The calculations used revPBE+D3 as implemented in SIESTA. They were carried out for 10 crystals of three elements. The table gives the resulting density, band gap and mean nearest-neighbour distance. The column of mean atomic mass was not calculated. It is derived from each formula.

| crystal | structure | density (g/cm³) | band gap (eV) | mean nearest-neighbour distance (Å) | mean atomic mass (u) |
|---|---|---|---|---|---|
| MgSiN2 | I-42d | 3.113 | 3.571 | 1.85 | 20 |
| AlInO3 | Cm | 5.561 | 1.872 | 1.91 | 38 |
| Al2SbP | Cm | 3.480 | 0.876 | 2.45 | 52 |
| ZnCdO2 | P-4m2 | 5.960 | 0.215 | 2.07 | 52 |
| GaInN2 | R3m | 6.385 | 0.237 | 2.01 | 53 |
| CsCdF3 | cubic perovskite | 5.149 | 3.395 | 2.49 | 60 |
| Cd2PCl | R3m | 4.318 | 0.000 | 2.55 | 73 |
| RbLuSe2 | R-3m | 5.771 | 2.106 | 3.00 | 105 |
| HgCdSe2 | R3m | 6.662 | 0.000 | 2.67 | 118 |
| ZnPbTe2 | P-4m2 | 5.790 | 0.575 | 2.82 | 132 |

RbLuSe2 has the largest mean nearest-neighbour distance of the table, 3.00 Å. MgSiN2 has the smallest, 1.85 Å. Where the mean nearest-neighbour distance is larger, the mean atomic mass is mostly higher too. Al2SbP does not fit this pattern when set beside GaInN2. Its mean nearest-neighbour distance is larger, 2.45 Å against 2.01 Å. Its mean atomic mass is lower, 52 u against 53 u.